The table lists the bulk modulus, longitudinal speed of sound and transverse speed of sound of 6 crystals of space group C2, calculated with r2SCAN in the unnamed code.

```
crystal     bulk modulus (GPa)  longitudinal speed of sound (km/s)  transverse speed of sound (km/s)
Zn2Ge2SbP3               73.79                                 5.4                             3.188
Ga6SbAs2P3               75.15                                 5.4                             3.192
LuYTa2O8                169.03                                 5.6                             3.011
ScInSi2O7               171.37                                 8.0                             4.162
ScGaSi2O7               179.06                                 8.5                             4.438
ScAlSi2O7               181.78                                 9.2                             4.854
```

Where the transverse speed of sound is higher, the bulk modulus tends to be higher as well. An exception: Zn2Ge2SbP3 has a higher transverse speed of sound than LuYTa2O8 (3.188 km/s against 3.011 km/s), and still its bulk modulus of 73.79 GPa is lower than that of LuYTa2O8, 169.03 GPa.